Using rSCAN within VASP 6.6.1, we calculated the band gaps of 9 crystals of space group Pnma. The results are collected in the table. The geometries used here were obtained from an earlier relaxation with r2SCAN. Values of the mean atomic mass follow from the formula of each crystal and are not calculation results.

| crystal | mean atomic mass (u) | band gap (eV) |
|---|---|---|
| Al2SiO5 | 20 | 5.9 |
| AlPO4 | 20 | 6.5 |
| GaPO4 | 27 | 4.6 |
| CoB | 35 | 0.0 |
| InPO4 | 35 | 3.7 |
| Fe3C | 45 | 0.0 |
| SrZrO3 | 45 | 4.2 |
| In2O3 | 56 | 0.8 |
| ZrAs2 | 80 | 0.0 |

- Crystals with a higher mean atomic mass tend to have a smaller band gap.
- One departure from the trend concerns SrZrO3 and CoB: the mean atomic mass of SrZrO3 is higher (45 u versus 35 u), yet its band gap (4.2 eV) is larger than that of CoB (0.0 eV).
- Along AlPO4 6.5 eV, GaPO4 4.6 eV, InPO4 3.7 eV, the band gap diminishes with each step down the group.